### Band gap and minimum optical phonon frequency in crystals that contain chlorine

Calculations with PBE+D3(BJ) in the unnamed code gave the band gap and minimum optical phonon frequency of 12 crystals that contain chlorine. The table shows the results.

| crystal | structure | band gap (eV) | min. optical phonon at Γ (cm⁻¹) |
|---|---|---|---|
| Ti2BrN2Cl | Pmm2 | 0.593 | 78.35 |
| TiCl4 | C2/c | 2.358 | 60.34 |
| CdCl2 | R-3m | 3.458 | 124.86 |
| YZrCl2 | R3m | 0.000 | 77.90 |
| AgSbCl4 | P3m1 | 1.318 | 18.15 |
| ZrCl4 | C2/c | 3.469 | 50.54 |
| HfCl4 | C2/c | 3.842 | 48.23 |
| GaCuCl4 | P2/m | 0.670 | -34.79 |
| SbI3Cl8 | P-1 | 0.889 | 37.85 |
| Ti4BrN4Cl3 | Fmm2 | 0.599 | 69.57 |
| ScNbCl8 | P2 | 1.537 | 42.81 |
| CuSbCl4 | P2/m | 0.635 | -83.99 |

The minimum optical phonon frequency is highest for CdCl2, at 124.86 cm⁻¹. It is lowest for CuSbCl4, at -83.99 cm⁻¹. The minimum optical phonon frequency and the band gap show no clear relation in this table. The 3 crystals that contain antimony have a mean minimum optical phonon frequency of -9.33 cm⁻¹. The others have a mean of 57.53 cm⁻¹. Along TiCl4 60.34 cm⁻¹, ZrCl4 50.54 cm⁻¹, HfCl4 48.23 cm⁻¹, only one element is replaced, each time by the next one down its group. Each step lowers the minimum optical phonon frequency. Calculated with PBE+D3(BJ), band gaps tend to be smaller than measured values. Imaginary phonon frequencies appear in the table with a minus sign. Their presence means this form of the structure is not stable.